Calculations with PBE, performed in the unnamed code, provide the volume per atom, band gap and density of the 8 crystals with the zinc-blende structure that contain fluorine tabulated below. No calculation is involved in the mean atomic mass, which is fixed by the chemical formula.

| crystal | volume per atom (Å³) | band gap (eV) | density (g/cm³) | mean atomic mass (u) |
|---|---|---|---|---|
| LiF | 10.4 | 7.7 | 2.07 | 13.0 |
| WF | 14.2 | 0.0 | 11.82 | 101.4 |
| MoF | 14.6 | 0.0 | 6.55 | 57.5 |
| ScF | 16.8 | 0.3 | 3.16 | 32.0 |
| NaF | 17.1 | 5.5 | 2.04 | 21.0 |
| CaF | 22.1 | 0.0 | 2.21 | 29.5 |
| GaF | 23.1 | 2.7 | 3.19 | 44.4 |
| KF | 26.3 | 5.1 | 1.83 | 29.0 |

Crystals with a higher mean atomic mass tend to have a smaller band gap, although the relation is not strict. Against this tendency, GaF has a higher mean atomic mass than CaF (44.4 u and 29.5 u) but a larger band gap (2.7 eV and 0.0 eV).

Band gaps from PBE generally fall short of measured band gaps.